Calculated densities of states near the Fermi level of crystals that contain sodium

For 10 crystals that contain sodium we calculated the densities of states near the Fermi level with LDA, using SIESTA 5.4.2. The results are collected in the table below. Structural relaxation had been performed separately, using r2SCAN, before the properties were calculated. Unlike the other columns, the mean atomic mass is obtained from the formula rather than from the calculations.

<table>
<tr><th>crystal</th><th>structure</th><th>mean atomic mass (u)</th><th>DOS within 0.2 eV of the Fermi level (states/eV per atom)</th></tr>
<tr><td>Na4OsSN2</td><td>P4/mmm</td><td>42.8</td><td>0.17</td></tr>
<tr><td>NaCaNbBiO6</td><td>F-43m</td><td>46.1</td><td>0.17</td></tr>
<tr><td>NaSrNbBiO6</td><td>F-43m</td><td>50.8</td><td>0.18</td></tr>
<tr><td>NaNbSnBiO6</td><td>F-43m</td><td>54.0</td><td>0.18</td></tr>
<tr><td>BaNaNbBiO6</td><td>F-43m</td><td>55.8</td><td>0.18</td></tr>
<tr><td>Na4ReSN2</td><td>P4/mmm</td><td>42.3</td><td>0.19</td></tr>
<tr><td>Na4MnSN2</td><td>P4/mmm</td><td>25.9</td><td>0.24</td></tr>
<tr><td>NaNiO2</td><td>C2/m</td><td>28.4</td><td>0.31</td></tr>
<tr><td>NaSn2As2</td><td>R-3m</td><td>82.1</td><td>0.33</td></tr>
<tr><td>NaLiPd6</td><td>C2/m</td><td>83.6</td><td>1.17</td></tr>
</table>

NaSn2As2 and NaLiPd6 are almost indistinguishable in mean atomic mass (82.1 u against 83.6 u), yet their density of states near the Fermi level differs substantially, being 0.33 states/eV per atom for NaSn2As2 and 1.17 states/eV per atom for NaLiPd6. The data show no consistent trend linking the density of states near the Fermi level to the mean atomic mass. It should be borne in mind that some of these crystals are purely hypothetical, and calculations of this type do not reveal which of them can be made.